Formation energy and band gap of crystals of space group P-43m

For 13 crystals of space group P-43m, the formation energy and band gap were calculated with r2SCAN in GPAW and are given in the table. The mean atomic mass follows from the chemical formula alone.

| crystal | mean atomic mass (u) | formation energy (eV/atom) | band gap (eV) |
|---|---|---|---|
| Na3TaS4 | 47 | -1.310 | 3.60 |
| CsK3Na4Se4 | 55 | -1.180 | 2.27 |
| ScB3N4 | 17 | -0.734 | 3.36 |
| H4BrN | 16 | -0.606 | 4.77 |
| Be4Te3Se | 62 | -0.562 | 2.36 |
| Zn3CdTe4 | 102 | -0.560 | 1.54 |
| In4SbAs3 | 101 | -0.342 | 0.00 |
| Cu3SbS4 | 55 | -0.327 | 0.00 |
| Hg3PbSe4 | 141 | -0.292 | 0.51 |
| Hg4Te3Se | 158 | -0.233 | 0.00 |
| SiGe7 | 67 | 0.008 | 0.49 |
| Si3SnC4 | 31 | 0.027 | 2.05 |
| Ge7C | 65 | 0.306 | 0.00 |

As a tendency, the formation energy and the band gap move in opposite directions. The tendency does not hold for Si3SnC4 and In4SbAs3. Although Si3SnC4 has a higher formation energy, 0.027 eV/atom against -0.342 eV/atom, its band gap of 2.05 eV is larger than the 0.00 eV of In4SbAs3.